### Comparing gap between filled and empty levels, distance to the site's neighbours and substitution energy in point defects in crystals that contain carbon

Here we have 15 point defects in crystals that contain carbon, and for each one the table lists the gap between filled and empty levels, distance to the site's neighbours and substitution energy, all calculated with HSE06 in the unnamed plane-wave code.

\begin{tabular}{lrrrrr}
\hline
crystal & crystal structure & defect & gap between filled and empty levels (eV) & mean distance to neighbours (Å) & substitution energy (eV) \\
\hline
Si2CN4 & Aea2 & Ge-doped, cell of 28 atoms & 4.316 & 1.64 & 3.2 \\
CdCN2 & R-3m & Al-doped, cell of 32 atoms & 0.000 & 2.04 & -0.7 \\
Y2CS & R-3m & Si-doped, cell of 28 atoms & 0.194 & 2.73 & 0.7 \\
SiC & P6\_3mc & Re-doped, cell of 32 atoms & 0.000 & 1.99 & 5.2 \\
CaC2 & C2/m & Si-doped, cell of 72 atoms & 2.154 & 1.67 & 2.5 \\
LiC2O2 & C2/m & Si-doped, cell of 50 atoms & 3.014 & 1.55 & -0.1 \\
Y2C3N6 & C2/m & Se-doped, cell of 33 atoms & 1.810 & 1.80 & 3.8 \\
AgBC4N4 & P-43m & As-doped, cell of 40 atoms & 4.889 & 1.64 & 2.3 \\
Al6C3N2 & R-3m & Ga-doped, cell of 44 atoms & 0.329 & 1.93 & 1.3 \\
ZnCN2 & I-42d & Hg-doped, cell of 48 atoms & 4.139 & 2.26 & 2.5 \\
Al4SeC2S & I-4 & Sb-doped, cell of 64 atoms & 0.614 & 2.58 & 3.9 \\
CN & Pnnm & Ga-doped, cell of 64 atoms & 1.081 & 1.78 & 4.9 \\
CuBC4N4 & P-43m & Ag-doped, cell of 40 atoms & 4.779 & 2.25 & 0.8 \\
Al4C3 & R-3m & Sb-doped, cell of 63 atoms & 0.000 & 2.44 & 6.4 \\
CuCSN & R3m & Se-doped, cell of 32 atoms & 3.435 & 1.81 & 0.4 \\
\hline
\end{tabular}

As for gap between filled and empty levels and substitution energy, I can't see a clear link between them in these numbers. If we look down the substitution energy column, Sb-doped Al4C3 has the highest substitution energy, 6.4 eV, while Al-doped CdCN2 has the lowest substitution energy, -0.7 eV.